**Results for crystals of four elements: density and volume per atom**

We calculated the density and volume per atom of 10 crystals of four elements with PET-MAD-S 1.6, using UPET, and collected the results in this table. The mean atomic mass isn't a calculated result. It follows directly from the formula.

| crystal | density (g/cm³) | volume per atom (Å³) | mean atomic mass (u) |
|---|---|---|---|
| Zr4PdPt3Ge4 (P-43m) | 9.522 | 19.577 | 112 |
| YSc2InN4 (C2/m) | 5.803 | 12.507 | 44 |
| AlGa2SbN2 (Cm) | 5.723 | 15.291 | 53 |
| Ga2In2N3F3 (R3) | 5.708 | 13.617 | 47 |
| ScGa2InN4 (P3m1) | 5.600 | 13.168 | 44 |
| Cd4TeSe2S (Pmm2) | 5.423 | 29.366 | 96 |
| Al2Ga3BN6 (P3m1) | 4.869 | 10.175 | 30 |
| Al4Sb2AsP (Pm) | 3.747 | 25.337 | 57 |
| K2GaAuCl6 (Fm-3m) | 3.587 | 25.810 | 56 |
| Mg6TeSe3S2 (Pm) | 3.037 | 26.172 | 48 |

There is a general tendency here: the volume per atom is mostly larger where the mean atomic mass is higher. Zr4PdPt3Ge4 and Mg6TeSe3S2 go against the trend. With 112 u against 48 u, Zr4PdPt3Ge4 has the higher mean atomic mass, yet its volume per atom of 19.577 Å³ is smaller than the 26.172 Å³ of Mg6TeSe3S2. Among these, Cd4TeSe2S has the largest volume per atom (29.366 Å³) and Al2Ga3BN6 has the smallest volume per atom (10.175 Å³). The 5 crystals that contain nitrogen have a mean volume per atom of 12.952 Å³, the others one of 25.252 Å³.